### Computed formation energy, effective hole mass and mean nearest-neighbour distance of selected crystals of space group Pm

The following table summarises formation energy, effective hole mass and mean nearest-neighbour distance for 13 crystals of space group Pm. The values were computed in SIESTA at the LDA level.

```
crystal          formation energy (eV/atom)  hole mass (mₑ)  mean nearest-neighbour distance (Å)
Mo4Te3Se5                           -0.5008           1.303                               2.5765
Al4In4Se5S3                         -0.6767           0.283                               2.4526
Sc2ZnSnN4                           -1.2539           1.599                               2.0408
Zn4TeSeS2                           -0.6407           0.252                               2.3384
Al4Ga2In2Te3Se5                     -0.4915           0.233                               2.5056
Mg2ZnCdS3O                          -1.3657           0.589                               2.1695
ScBiSb2Te6                          -0.4204           0.102                               2.9457
Zn5HgTe6                            -0.1845           0.157                               2.6403
MgCdSn2O4                           -1.6761           1.173                               2.0705
Al3GaIn4N8                          -0.9215           0.470                               1.9595
Sn4SeS7                             -0.5945           0.631                               2.5947
Al5Ga2InTe3Se5                      -0.5062           0.256                               2.5014
Al6Ga2Te3Se5                        -0.5228           0.282                               2.4995
```

The mean nearest-neighbour distance is largest for ScBiSb2Te6, with 2.9457 Å, and smallest for Al3GaIn4N8, with 1.9595 Å. A larger mean nearest-neighbour distance mostly goes with a higher formation energy. One departure from this is found for Mg2ZnCdS3O compared with Al3GaIn4N8. The mean nearest-neighbour distance is larger for Mg2ZnCdS3O (2.1695 Å against 1.9595 Å), but the formation energy is lower (-1.3657 eV/atom against -0.9215 eV/atom).